## Calculated minimum direct gaps for crystals of three elements

Here we look at 18 crystals of three elements. The table shows their minimum direct gaps. We calculated these values with PBE, using FLEUR MaX-R8.1. All structures had been relaxed in advance. That relaxation used PBEsol, a different method. The mean atomic mass is not a calculated result. It follows directly from the chemical formula.

\begin{tabular}{lrr}
\hline
crystal & mean atomic mass (u) & minimum direct gap (eV) \\
\hline
LiMgN (P4\_2/mmc) & 15.1 & 2.156 \\
Mg3ZnF8 (Pmmm) & 24.2 & 5.588 \\
Sc2AlN3 (C2/c) & 26.5 & 1.563 \\
LiNbO3 (R3c) & 29.6 & 3.545 \\
Ga3AlN4 (P3m1) & 36.5 & 2.364 \\
CaSnO3 (cubic perovskite) & 41.4 & 2.781 \\
CrIn2O6 (P-31m) & 42.0 & 0.672 \\
ZnCo2S4 (spinel) & 44.5 & 0.743 \\
Mg2TeS (P3m1) & 52.1 & 1.559 \\
CdZnS2 (P-6m2) & 60.5 & 0.927 \\
SrHfO3 (cubic perovskite) & 62.8 & 4.002 \\
Mg3Te2Se (Imm2) & 67.8 & 2.224 \\
SrCd2P2 (P-3m1) & 74.9 & 0.874 \\
Rb2SnBr6 (Fm-3m) & 85.5 & 1.207 \\
LuSeF (R-3m) & 91.0 & 2.544 \\
CdHgS2 (P6\_3mc) & 94.3 & 0.232 \\
Cs2BrCl (P4/mmm) & 95.3 & 4.901 \\
Tl3SbS3 (R3m) & 118.7 & 1.240 \\
\hline
\end{tabular}

Sorting the crystals by mean atomic mass does not sort them by minimum direct gap. No clear link between the two appears here. The table contains 3 crystals that contain cadmium. For these, the mean minimum direct gap comes to 0.678 eV. For all others it comes to 2.473 eV.